## Calculated volume per atom, maximum zone-centre phonon frequency without LO shift and minimum optical phonon frequency in crystals of space group R3m

This table covers 14 crystals of space group R3m. For each crystal it gives volume per atom, maximum zone-centre phonon frequency without LO shift and minimum optical phonon frequency, as calculated with PBE in the unnamed code.

| crystal | volume per atom (Å³) | max. phonon at Γ, no LO shift (cm⁻¹) | min. optical phonon at Γ (cm⁻¹) |
|---|---|---|---|
| HgPbTeSe | 39.2 | 136.04 | 17 |
| Mg2Sn2As3 | 24.0 | 217.48 | 28 |
| CrAgTe2 | 26.5 | 217.82 | 52 |
| MgZnTe2 | 32.0 | 253.02 | 40 |
| AlIn4Sb3P2 | 31.1 | 309.21 | 27 |
| Ga2AsP | 22.3 | 337.99 | 69 |
| EuGdO2 | 20.0 | 345.82 | 70 |
| SiGe | 21.9 | 397.52 | 56 |
| AlInP2 | 23.5 | 408.29 | 79 |
| HgGeSnO | 25.2 | 523.68 | -48 |
| Al2B2Sb3As | 22.8 | 567.11 | 42 |
| ZnGaTlO4 | 12.7 | 572.86 | 71 |
| AlInO3 | 11.2 | 628.75 | 176 |
| NaCNO | 14.9 | 2210.07 | 109 |

Crystals with a higher minimum optical phonon frequency mostly have a smaller volume per atom. The rule has exceptions. Compare MgZnTe2 with HgGeSnO. The minimum optical phonon frequency of MgZnTe2 is higher: 40 cm⁻¹ against -48 cm⁻¹. The volume per atom of MgZnTe2 is larger: 32.0 Å³ against 25.2 Å³. The volume per atom is largest for HgPbTeSe (39.2 Å³). It is smallest for AlInO3 (11.2 Å³). The table gives imaginary phonon frequencies with a negative sign. Any such entry indicates that this form of the structure is unstable.